Below are the refractive index and elastic constant C13 for 16 crystals that contain aluminium. All values come from PBE calculations that I ran in the unnamed plane-wave code.

```
crystal	structure	long-wavelength refractive index	C13 (GPa)
LiAlO2	R-3m	1.761	26.59
Al5GaN6	P31m	2.181	93.47
AlBN2	P3m1	2.192	92.23
ScAl3Ga2N6	P3m1	2.338	96.33
AlCuO2	P6_3/mmc	2.364	82.68
ScAlGa2N4	P-42m	2.456	133.00
Sc3Al2GaN6	R3	2.469	115.15
ScAlB2N4	P-42m	2.518	155.15
Sc2AlN3	R3	2.547	121.56
ScAlIn2N4	P-42m	2.590	118.65
Al3GaS6	R3	2.833	50.06
Al5As2P3	R3m	2.938	38.22
Al2AsP	R3m	2.960	37.28
Sc3AlInN5	R3m	2.995	89.74
Al3As2P	P3m1	2.998	35.80
Sc3AlGaN5	R3m	2.998	88.32
```

There is no consistent pattern linking refractive index to elastic constant C13 among these entries. With values of 2.960 and 2.995, Al2AsP and Sc3AlInN5 are almost equal in refractive index, yet their elastic constant C13 differs clearly: 37.28 GPa against 89.74 GPa. The 3 crystals that contain phosphorus have a mean refractive index of 2.965. For the others the mean is 2.480.